Each row gives one of 9 films that contain phosphorus, with the ionisation energy, band gap and electron affinity calculated with PBEsol+D3(BJ) in SIESTA. The geometries used here had been relaxed with PBEsol.

```
crystal	crystal structure	film	ionisation energy (eV)	band gap (eV)	electron affinity (eV)
AlP(11-20)	wurtzite	5.8 Å	5.61	1.22	4.39
Ga2InSb2P(100)	I-4m2	8.5 Å	4.35	0.18	4.17
In5As2P3(11-20)	R3m	8.4 Å	5.07	1.23	3.84
In5Sb3AsP(11-20)	R3m	4.5 Å	4.93	1.40	3.53
GaIn2P3(100)	I-4m2	10.1 Å	5.02	0.89	4.14
Ga2AsP(11-20)	R3m	7.8 Å	5.06	1.07	4.00
Ga4InSb4P(010)	Cm	8.6 Å	4.58	0.75	3.83
GaInP2(100)	Pmn2_1	4.0 Å	5.47	1.84	3.64
Ga3As2P(100)	Pmn2_1	5.9 Å	5.07	0.24	4.84
```

As a rule, the electron affinity is smaller where the band gap is larger, with some exceptions. AlP(11-20) runs against this: its band gap is larger than that of Ga4InSb4P(010) (1.22 eV against 0.75 eV), yet its electron affinity is larger (4.39 eV against 3.83 eV). The largest band gap is found for GaInP2(100) and the smallest for Ga2InSb2P(100), with 1.84 eV and 0.18 eV. The 6 crystals that contain gallium have a mean band gap of 0.83 eV. The others average 1.28 eV.